For 11 crystals of four elements, we calculated the formation energies with PBEsol in Quantum ESPRESSO 7.5, and the results are collected in the table below. Unlike the other columns, the mean atomic mass is obtained from the formula rather than from the calculations.

| crystal | structure | mean atomic mass (u) | formation energy (eV/atom) |
|---|---|---|---|
| GePbB2C | Ima2 | 62.7 | 0.653 |
| TaNbCo9Mo | R3m | 75.0 | -0.171 |
| Al3Ga3Sb4As2 | Pmm2 | 77.2 | -0.174 |
| HfNbAl4C5 | R3m | 39.9 | -0.340 |
| InCuTeS | Cc | 84.5 | -0.343 |
| Zn5HgTeSe5 | P3m1 | 87.5 | -0.507 |
| TaWCN | P31m | 97.7 | -0.703 |
| Ta3Nb3CN5 | Cm | 75.3 | -1.218 |
| Ca12Si3GeO4 | Pmm2 | 35.1 | -1.569 |
| Cs2Pb2Br3F3 | Pmm2 | 97.7 | -1.896 |
| Hf2TiWO8 | Cmm2 | 59.7 | -2.988 |

- At 0.653 eV/atom, the formation energy of GePbB2C is the highest in the table. That of Hf2TiWO8, -2.988 eV/atom, is the lowest.
- The formation energy and the mean atomic mass do not appear to be related in any systematic way here.
- Similar formation energies do not guarantee similar mean atomic masses: HfNbAl4C5 and InCuTeS have formation energies of -0.340 eV/atom and -0.343 eV/atom but mean atomic masses of 39.9 u and 84.5 u.